Calculations with LDA in SIESTA give the lattice parameter b and lattice parameter a of the 7 crystals of space group P2_1 that contain germanium listed below. Mean atomic masses are given by the formula of each crystal and are not results of the calculations.

<table>
<tr><th>crystal</th><th>b (Å)</th><th>a (Å)</th><th>mean atomic mass (u)</th></tr>
<tr><td>CoNiGe2</td><td>4.5892</td><td>4.58</td><td>65.7</td></tr>
<tr><td>CoPdGe2</td><td>4.7222</td><td>4.75</td><td>77.7</td></tr>
<tr><td>RuMoGe2</td><td>4.8475</td><td>4.88</td><td>85.6</td></tr>
<tr><td>PdRuGe2</td><td>4.8480</td><td>4.82</td><td>88.2</td></tr>
<tr><td>CoPtGe2</td><td>4.5474</td><td>4.62</td><td>99.8</td></tr>
<tr><td>PdWGe2</td><td>4.8245</td><td>4.94</td><td>108.9</td></tr>
<tr><td>PdIrGe2</td><td>4.9060</td><td>4.88</td><td>111.0</td></tr>
</table>

The largest lattice parameter b belongs to PdIrGe2 (4.9060 Å), the smallest lattice parameter b to CoPtGe2 (4.5474 Å). There is a tendency for the lattice parameter a to be larger in crystals whose lattice parameter b is larger. PdRuGe2 and PdWGe2 go against the tendency. With 4.8480 Å against 4.8245 Å, the lattice parameter b of PdRuGe2 is larger, while its lattice parameter a, 4.82 Å, is smaller than that of PdWGe2, 4.94 Å. Along CoNiGe2 4.5892 Å, CoPdGe2 4.7222 Å, CoPtGe2 4.5474 Å, where a single element moves down its group, the lattice parameter b follows no monotonic course.